Here are 14 crystals of space group P2/m that contain ruthenium. For each one we give the Young's modulus, longitudinal speed of sound and maximum zone-centre phonon frequency without LO shift, calculated with PET-OMat-S in UPET 0.3.1.

```json
[
  {"crystal": "TiNi2RuSi8", "Young's modulus (GPa)": 143.60, "longitudinal speed of sound (km/s)": 6.700, "max. phonon at Γ, no LO shift (cm⁻¹)": 415.5},
  {"crystal": "FeRuTe2Se2", "Young's modulus (GPa)": 156.86, "longitudinal speed of sound (km/s)": 4.988, "max. phonon at Γ, no LO shift (cm⁻¹)": 279.3},
  {"crystal": "Ti2CoRuSi8", "Young's modulus (GPa)": 163.18, "longitudinal speed of sound (km/s)": 6.976, "max. phonon at Γ, no LO shift (cm⁻¹)": 417.4},
  {"crystal": "Ta3Nb2Ru5", "Young's modulus (GPa)": 231.56, "longitudinal speed of sound (km/s)": 5.246, "max. phonon at Γ, no LO shift (cm⁻¹)": 230.8},
  {"crystal": "HfTiNbRuN4", "Young's modulus (GPa)": 270.84, "longitudinal speed of sound (km/s)": 6.575, "max. phonon at Γ, no LO shift (cm⁻¹)": 601.6},
  {"crystal": "CoNi2RuSi8", "Young's modulus (GPa)": 109.86, "longitudinal speed of sound (km/s)": 6.478, "max. phonon at Γ, no LO shift (cm⁻¹)": 379.4},
  {"crystal": "CoNiRu2Si8", "Young's modulus (GPa)": 95.57, "longitudinal speed of sound (km/s)": 6.172, "max. phonon at Γ, no LO shift (cm⁻¹)": 355.3},
  {"crystal": "CoIr2RuSi8", "Young's modulus (GPa)": 128.37, "longitudinal speed of sound (km/s)": 5.672, "max. phonon at Γ, no LO shift (cm⁻¹)": 367.5},
  {"crystal": "NiPdRu2Si8", "Young's modulus (GPa)": 98.17, "longitudinal speed of sound (km/s)": 6.008, "max. phonon at Γ, no LO shift (cm⁻¹)": 363.1},
  {"crystal": "NbRuN2", "Young's modulus (GPa)": 243.05, "longitudinal speed of sound (km/s)": 6.530, "max. phonon at Γ, no LO shift (cm⁻¹)": 537.6},
  {"crystal": "CoPdRu2Si8", "Young's modulus (GPa)": 105.68, "longitudinal speed of sound (km/s)": 6.088, "max. phonon at Γ, no LO shift (cm⁻¹)": 373.6},
  {"crystal": "TaNb4Ru5", "Young's modulus (GPa)": 213.67, "longitudinal speed of sound (km/s)": 5.541, "max. phonon at Γ, no LO shift (cm⁻¹)": 233.9},
  {"crystal": "Zr6HfRuN8", "Young's modulus (GPa)": 326.25, "longitudinal speed of sound (km/s)": 7.047, "max. phonon at Γ, no LO shift (cm⁻¹)": 554.4},
  {"crystal": "TiTaRu2", "Young's modulus (GPa)": 128.01, "longitudinal speed of sound (km/s)": 4.857, "max. phonon at Γ, no LO shift (cm⁻¹)": 261.7}
]
```

Crystals with a higher longitudinal speed of sound tend to have a higher maximum zone-centre phonon frequency without LO shift as well. Take TiNi2RuSi8 and NbRuN2. The longitudinal speed of sound of TiNi2RuSi8 is higher, 6.700 km/s against 6.530 km/s. But its maximum zone-centre phonon frequency without LO shift is lower, 415.5 cm⁻¹ against 537.6 cm⁻¹.

Compare Ti2CoRuSi8 with HfTiNbRuN4 as well. For Ti2CoRuSi8, the longitudinal speed of sound is higher: 6.976 km/s against 6.575 km/s. The maximum zone-centre phonon frequency without LO shift of Ti2CoRuSi8 is lower all the same, with 417.4 cm⁻¹ against 601.6 cm⁻¹. The maximum zone-centre phonon frequency without LO shift spans a range from 230.8 cm⁻¹ for Ta3Nb2Ru5 to 601.6 cm⁻¹ for HfTiNbRuN4. The 3 crystals that contain nitrogen have a mean maximum zone-centre phonon frequency without LO shift of 564.5 cm⁻¹. For the others the mean is 334.3 cm⁻¹.